The table lists the calculated elastic constant C33, estimated Vickers hardness and volume per atom of 14 crystals that contain arsenic. All values were obtained with PET-MAD-S 1.6 in UPET.

| crystal | structure | C33 (GPa) | estimated Vickers hardness (GPa) | volume per atom (Å³) |
|---|---|---|---|---|
| In5As4N | R3m | 126.7 | 4 | 25.60 |
| Ga3InSb2As2 | P3m1 | 118.5 | 4 | 27.28 |
| Ga7Sb5As2 | R3m | 112.4 | 5 | 27.15 |
| Ga5SbAsP3 | R3m | 146.1 | 6 | 22.33 |
| In4Sb3As | P-4m2 | 64.6 | 3 | 33.22 |
| Ga7As3P4 | R3 | 148.0 | 7 | 21.29 |
| Al2InBAs4 | P3m1 | 177.6 | 6 | 21.94 |
| GaIn6As5N2 | R3m | 140.5 | 4 | 23.60 |
| Ga3AlAs4 | P-4m2 | 101.1 | 6 | 22.85 |
| GaAs | wurtzite | 142.4 | 6 | 22.84 |
| Al5Sb3As2 | I-4m2 | 86.8 | 5 | 26.76 |
| Al3SbAs2 | I-4m2 | 93.3 | 5 | 25.03 |
| Ga2InAs3 | I-4m2 | 93.5 | 5 | 24.64 |
| Ga3As2P | P3m1 | 142.0 | 7 | 21.92 |

The volumes per atom and elastic constants C33 in the table are broadly anticorrelated: crystals with a larger volume per atom mostly show a lower elastic constant C33. This trend is not followed by Ga3InSb2As2 and Al3SbAs2. For Ga3InSb2As2, the volume per atom is 27.28 Å³ and the elastic constant C33 is 118.5 GPa, while for Al3SbAs2 they are 25.03 Å³ and 93.3 GPa. Thus the volume per atom of Ga3InSb2As2 is larger, but its elastic constant C33 is higher. Another deviation is observed for In5As4N and Ga3AlAs4. The larger volume per atom is obtained for In5As4N (25.60 Å³, against 22.85 Å³ for Ga3AlAs4), but the elastic constant C33 of In5As4N, 126.7 GPa, is higher than the value of 101.1 GPa obtained for Ga3AlAs4. A mean elastic constant C33 of 145.4 GPa is obtained for the 3 crystals that contain phosphorus, compared with 114.3 GPa for the rest. With 177.6 GPa, Al2InBAs4 has the highest elastic constant C33 of all crystals in the table, whereas the elastic constant C33 of In4Sb3As is lowest, at 64.6 GPa.